# Computed values of change in volume per atom and distance to the site's neighbours, manganese-doped crystals that contain oxygen

The table below lists 10 manganese-doped crystals that contain oxygen with their change in volume per atom and distance to the site's neighbours. All values were calculated with rigid-ion Morse in LAMMPS 22 Jul 2025.

```
crystal   crystal structure                                                                 defect  change in volume (%)  mean distance to neighbours (Å)
NiO                    R-3m                                             Mn-doped, cell of 28 atoms                 1.244                            2.147
MgZn4O5                 R3m                                             Mn-doped, cell of 30 atoms                 1.150                            2.063
MgGeO3                  R-3                                             Mn-doped, cell of 40 atoms                 0.770                            2.201
Cr2CoO4              spinel                                             Mn-doped, cell of 28 atoms                 1.106                            2.029
ZnO             zinc blende                                             Mn-doped, cell of 54 atoms                 0.637                            2.050
MgZn3O4                  Cm  Mn-doped, −2.4% biaxial strain in the (11-20) plane, cell of 32 atoms                 0.879                            2.044
MgZn5O6                  R3                                             Mn-doped, cell of 24 atoms                 1.394                            2.065
MgZn2O3                Imm2                                             Mn-doped, cell of 30 atoms                 1.147                            2.067
Mg2Zn3O5                 Cm                                             Mn-doped, cell of 30 atoms                 1.154                            2.067
MgZnO2                   Cm                                             Mn-doped, cell of 24 atoms                 1.369                            2.060
```

For these crystals, the distance to the site's neighbours and the change in volume per atom appear to be unrelated. Mn-doped MgZn5O6 has the largest change in volume per atom of all entries (1.394 %), while Mn-doped ZnO has the smallest (0.637 %).